**Crystals that contain bismuth: density and volume per atom**

So far, 6 crystals that contain bismuth have been calculated with r2SCAN in VASP 6.6.1, and their density and volume per atom are listed in the table. Mean atomic masses were taken from the formulas, not from the calculations.

```
crystal             mean atomic mass (u)  density (g/cm³)  volume per atom (Å³)
In3BiTe4Se2 (Imm2)                   122            6.875                29.512
Ca4ZnBi (P4mm)                        72            3.704                32.482
SnBi (Cmce)                          164            9.144                29.755
Al4BiSb3 (Pmm2)                       85            4.695                30.162
Ba2NbBiO6 (P4/mmm)                    67            7.058                15.822
BiCl3 (ReO3 type)                     79            3.337                39.234
```

Where the density is higher, the volume per atom is usually smaller. For SnBi and In3BiTe4Se2, things go the other way: SnBi leads in density with 9.144 g/cm³ against 6.875 g/cm³, but its volume per atom is larger, at 29.755 Å³ compared with 29.512 Å³. Since density is mean atomic mass divided by volume per atom, the heavier atoms of SnBi (164 u against 122 u for In3BiTe4Se2) make it the denser of the two, despite its larger volume per atom. The largest volume per atom in the table belongs to BiCl3, at 39.234 Å³, and the smallest to Ba2NbBiO6, at 15.822 Å³.